**Crystals that contain titanium: density of states near the Fermi level and Fermi velocity**

This table covers 12 crystals that contain titanium. Their density of states near the Fermi level and Fermi velocity were calculated with revPBE using FLEUR. Relaxed structures served as input, obtained beforehand with PBEsol. Mean atomic masses in the table come directly from the formulas, not from the calculations.

```
crystal  structure  DOS within 0.2 eV of the Fermi level (states/eV per atom)  mean Fermi velocity (×10⁵ m/s)  mean atomic mass (u)
TiTaC2      P4/mmm                                                       0.29                             6.9                  63.2
ZrTiN2      P4/mmm                                                       0.41                             7.5                  41.8
TiN      rock salt                                                       0.41                             7.2                  30.9
TiGa2Ag     P4/mmm                                                       0.44                             4.9                  73.8
TiTaRe2       Pmmm                                                       0.49                             6.1                 150.3
TiZn2Pd    Heusler                                                       0.51                             3.1                  71.3
ZrTiC          R3m                                                       0.53                             3.3                  50.4
TiH2      fluorite                                                       0.57                             1.9                  16.6
Ti2SiGe       Cmmm                                                       0.58                             3.8                  49.1
Ti2SiGe       C2/m                                                       0.58                             3.7                  49.1
TiNbMo2    Heusler                                                       1.08                             5.1                  83.2
TiRh       WC type                                                       1.45                             2.7                  75.4
```

The Fermi velocity ranges from 1.9 ×10⁵ m/s for TiH2 to 7.5 ×10⁵ m/s for ZrTiN2. In most cases, a crystal whose density of states near the Fermi level is higher has a lower Fermi velocity. TiNbMo2 runs against this tendency: its density of states near the Fermi level of 1.08 states/eV per atom is higher than that of TiZn2Pd (0.51 states/eV per atom), yet its Fermi velocity, 5.1 ×10⁵ m/s, is higher than the 3.1 ×10⁵ m/s of TiZn2Pd.